**Table of degree of spin polarisation near the Fermi level, density of states near the Fermi level, formation energy and net spin moment per atom for crystals of two elements**

We calculated the degree of spin polarisation near the Fermi level, density of states near the Fermi level, formation energy and net spin moment per atom of 9 crystals of two elements with PBE. The calculations were run in CP2K 2026.2. The results are in the table.

| crystal | structure | degree of spin polarisation (%) | DOS within 0.2 eV of the Fermi level (states/eV per atom) | formation energy (eV/atom) | net moment per atom (μB) |
|---|---|---|---|---|---|
| CoGe2 | CdI2 type | 29.48 | 0.646 | 0.098 | 0.186 |
| Ni3Au | Cu3Au type | 78.56 | 1.677 | 0.076 | 0.428 |
| NiPd | CsCl type | 72.55 | 1.333 | 0.061 | 0.546 |
| Co3Rh | Cu3Au type | 55.89 | 1.269 | 0.048 | 1.536 |
| CrSb | NiAs type | 48.99 | 0.506 | 0.042 | 1.489 |
| Co9Cu | Amm2 | 60.68 | 0.792 | 0.034 | 1.498 |
| Fe7Co | Im-3m | 21.95 | 0.671 | -0.035 | 2.348 |
| Mn2Pt | Immm | 54.48 | 0.794 | -0.178 | 2.670 |
| Co2B | I4/mcm | 49.73 | 0.917 | -0.210 | 0.765 |

Of all the crystals, Ni3Au has the highest degree of spin polarisation near the Fermi level (78.56 %). Fe7Co has the lowest degree of spin polarisation near the Fermi level (21.95 %). Crystals with a higher degree of spin polarisation near the Fermi level mostly have a higher density of states near the Fermi level as well. This is a trend, not a strict rule. The trend does not hold for CrSb and Fe7Co. CrSb has a degree of spin polarisation near the Fermi level of 48.99 % and Fe7Co one of 21.95 %. Still, the density of states near the Fermi level of CrSb is lower: 0.506 states/eV per atom against 0.671 states/eV per atom. The mean degree of spin polarisation near the Fermi level is 43.55 % for the 5 crystals that contain cobalt. It is 63.64 % for the other crystals.